The lattice parameter c, Fermi velocity, mean nearest-neighbour distance and Poisson's ratio shown below were computed for 6 crystals of space group P6/mmm using rev-vdW-DF2 in CP2K.

```
crystal   c (Å)  mean Fermi velocity (×10⁵ m/s)  mean nearest-neighbour distance (Å)  Poisson's ratio
TaB2     3.3200                            8.63                                1.998            0.234
NbB2     3.3289                            8.17                                2.009            0.218
MoB2     3.3596                            6.43                                1.968            0.265
YB2      3.8520                            6.03                                2.169            0.149
ScB2     3.5085                            5.93                                2.045            0.119
Ti       2.8156                            2.29                                2.688            0.285
```

A higher Poisson's ratio generally goes along with a smaller lattice parameter c in this set. An example of an exception is provided by MoB2 and TaB2. The Poisson's ratio is higher for MoB2 (0.265) than for TaB2 (0.234), but the lattice parameter c is larger for MoB2, at 3.3596 Å against 3.3200 Å. Of all entries, Ti shows the highest Poisson's ratio and ScB2 the lowest.